# Table of Fermi velocities for crystals that contain tellurium

The table lists 8 crystals that contain tellurium together with their Fermi velocities, calculated with WC in FLEUR. The structures used here are those obtained earlier by relaxation with r2SCAN. No calculation enters the mean atomic mass, which is given by the formula of each crystal.

\begin{tabular}{lrr}
\hline
crystal & mean atomic mass (u) & mean Fermi velocity (×10⁵ m/s) \\
\hline
AgSbTeSe (R3m) & 109 & 5.147 \\
TiTe (WC type) & 88 & 1.937 \\
Hg2TeS (P4/mmm) & 140 & 6.587 \\
AgTe2Se (I4/mmm) & 111 & 7.619 \\
InSnTe2 (P4/mmm) & 122 & 5.839 \\
Al2TeS (P4/mmm) & 53 & 8.283 \\
AuSbTeSe (R3m) & 131 & 8.760 \\
HgTe (P6\_3/mmc) & 164 & 2.496 \\
\hline
\end{tabular}

The Fermi velocity ranges from 1.937 ×10⁵ m/s for TiTe to 8.760 ×10⁵ m/s for AuSbTeSe. The mean atomic mass gives no reliable indication of the Fermi velocity in this set.